# Overview of the calculated formation energy, shear modulus and linear thermal expansion coefficient at 300 K of crystals of space group Pm-3m

Calculations with PBEsol, carried out in VASP, provided the formation energy, shear modulus and linear thermal expansion coefficient at 300 K of the 12 crystals of space group Pm-3m given in the table.

\begin{tabular}{lrrr}
\hline
crystal & formation energy (eV/atom) & shear modulus (GPa) & linear thermal expansion at 300 K (×10⁻⁶/K) \\
\hline
Ba4Se3S & -2.0821 & 23.56 & 14 \\
Sc4As3P & -1.4355 & 58.98 & 10 \\
Sc4Sb3P & -1.0303 & 42.65 & 14 \\
K8Te3Se & -1.0137 & 7.38 & 28 \\
SrPb3S4 & -0.9749 & 31.44 & 20 \\
Zr3TiC4 & -0.8624 & 169.70 & 6 \\
Lu3TiH8 & -0.6868 & 68.28 & 6 \\
Y3TlC & -0.5616 & 67.58 & 8 \\
Sc3PbB & -0.5518 & 70.43 & 9 \\
TiNb3H8 & -0.4108 & 75.07 & 4 \\
ScIn3N4 & -0.3664 & 108.72 & 11 \\
Mg8Si3Ge & -0.1901 & 43.98 & 14 \\
\hline
\end{tabular}

Where the linear thermal expansion coefficient at 300 K is larger, the shear modulus is mostly lower. Counter to this tendency, the shear modulus of ScIn3N4 (108.72 GPa) is higher than that of Lu3TiH8 (68.28 GPa), even though the linear thermal expansion coefficient at 300 K of ScIn3N4 is larger (11 ×10⁻⁶/K vs 6 ×10⁻⁶/K). When the crystals are divided according to whether they contain titanium, the mean shear modulus is 104.35 GPa for the 3 that do and 50.52 GPa for those that do not. Of the crystals listed, Zr3TiC4 has the highest shear modulus (169.70 GPa) and K8Te3Se the lowest shear modulus (7.38 GPa).